The distance to the site's neighbours and change in volume per atom listed here for 17 point defects in crystals that contain selenium are calculated values (LDA, CP2K).

| crystal | crystal structure | defect | mean distance to neighbours (Å) | change in volume (%) |
|---|---|---|---|---|
| ZnCdTeSe | Pmm2 | 12.5% In | 2.755 | 1.15 |
| Al2Se2BrCl | Pmm2 | 25% Sb, −1.2% biaxial strain in the (001) plane | 2.663 | 2.80 |
| ZrSe3 | P2_1/m | 25% La | 2.976 | 6.46 |
| Cd3SeS2 | Cmc2_1 | 5.56% Al | 2.353 | -0.34 |
| InTlSe2 | I4/mcm | 12.5% Mg | 3.267 | -0.44 |
| SnPb4Se5 | I4/mmm | 25% In | 2.953 | -2.02 |
| ZrSnSe3S | P3m1 | 16.7% Sb, +2.4% biaxial strain in the (0001) plane | 3.004 | -0.52 |
| Ga4Se3S | P3m1 | 25% Si | 2.373 | -0.56 |
| Ga8Se7S | P3m1 | 14.3% As | 2.397 | -1.34 |
| GaIn3Te2Se2 | P3m1 | 25% I | 3.071 | -1.36 |
| Sb4Te5Se | R3m | 20% As | 2.763 | -5.94 |
| GaSe | R3m | Ge-doped, cell of 28 atoms | 2.514 | 0.14 |
| HgSe | zinc blende | 3.7% Al | 2.430 | -0.30 |
| Mo4Te3Se3S2 | P3m1 | Sb-doped, cell of 36 atoms | 2.771 | -0.61 |
| Ga2TeSe | R3m | 25% Bi, −1.2% biaxial strain in the (0001) plane | 2.670 | -0.53 |
| Mo2SeS3 | P3m1 | 16.7% Sb | 2.859 | 3.67 |
| Ge2TeSe | Cm | 25% Bi, −1% biaxial strain in the (010) plane | 2.905 | -0.33 |

The largest change in volume per atom belongs to ZrSe3 with 25% La, at 6.46 %, and the smallest change in volume per atom to Sb4Te5Se with 20% As, at -5.94 %. No consistent trend links change in volume per atom and distance to the site's neighbours in these data. With almost equal changes in volume per atom, -1.34 % for Ga8Se7S with 14.3% As and -1.36 % for GaIn3Te2Se2 with 25% I, the two crystals still differ clearly in distance to the site's neighbours: 2.397 Å against 3.071 Å.